For 11 point defects in crystals that contain lanthanum, the defect formation energy and maximum gap near the Fermi level given here come from PBEsol calculations run in VASP.

```json
[
  {"crystal": "Ba2LaSbO6", "crystal structure": "R-3", "defect": "Sb-on-La antisite, cell of 40 atoms", "defect formation energy (eV)": 5.795, "max. gap near the Fermi level (eV)": 2.4},
  {"crystal": "LaSc2BiO6", "crystal structure": "R3", "defect": "O vacancy (3-fold site), cell of 29 atoms", "defect formation energy (eV)": 4.991, "max. gap near the Fermi level (eV)": 1.4},
  {"crystal": "Ba2LaTaO6", "crystal structure": "R-3", "defect": "O vacancy, cell of 29 atoms", "defect formation energy (eV)": 6.460, "max. gap near the Fermi level (eV)": 2.8},
  {"crystal": "La2SO2", "crystal structure": "C2/m", "defect": "O vacancy, +1.2% biaxial strain in the (10-10) plane, cell of 29 atoms", "defect formation energy (eV)": 6.373, "max. gap near the Fermi level (eV)": 2.3},
  {"crystal": "LaAlO3", "crystal structure": "Imma", "defect": "O interstitial, cell of 41 atoms", "defect formation energy (eV)": 2.389, "max. gap near the Fermi level (eV)": 4.0},
  {"crystal": "LaTaSi2O8", "crystal structure": "I-4m2", "defect": "O vacancy (site 1 of 2), cell of 35 atoms", "defect formation energy (eV)": 5.510, "max. gap near the Fermi level (eV)": 1.5},
  {"crystal": "LaTaO4", "crystal structure": "Cmc2_1", "defect": "O vacancy (site 2 of 4), cell of 23 atoms", "defect formation energy (eV)": 6.468, "max. gap near the Fermi level (eV)": 2.7},
  {"crystal": "LaYAl2O6", "crystal structure": "R32", "defect": "Y-on-La antisite, cell of 40 atoms", "defect formation energy (eV)": 0.034, "max. gap near the Fermi level (eV)": 4.7},
  {"crystal": "La3AgSiS7", "crystal structure": "P6_3", "defect": "Ar interstitial, cell of 25 atoms", "defect formation energy (eV)": 2.970, "max. gap near the Fermi level (eV)": 1.8},
  {"crystal": "LaLuSc2Se6", "crystal structure": "P3m1", "defect": "La-on-Sc antisite (site 1 of 2), cell of 30 atoms", "defect formation energy (eV)": -0.917, "max. gap near the Fermi level (eV)": 0.8},
  {"crystal": "SrLa2P2Cl2", "crystal structure": "Cc", "defect": "La vacancy (site 2 of 2), cell of 27 atoms", "defect formation energy (eV)": 4.013, "max. gap near the Fermi level (eV)": 0.9}
]
```

The maximum gap near the Fermi level ranges from 0.8 eV for the La-on-Sc antisite in LaLuSc2Se6 to 4.7 eV for the Y-on-La antisite in LaYAl2O6. The defect formation energy and the maximum gap near the Fermi level show no clear relation in this table. For the 8 crystals that contain oxygen, the mean maximum gap near the Fermi level comes to 2.7 eV, while the other crystals give 1.2 eV.

Defect energies are given for neutral defects, with atoms exchanged with the pure elements.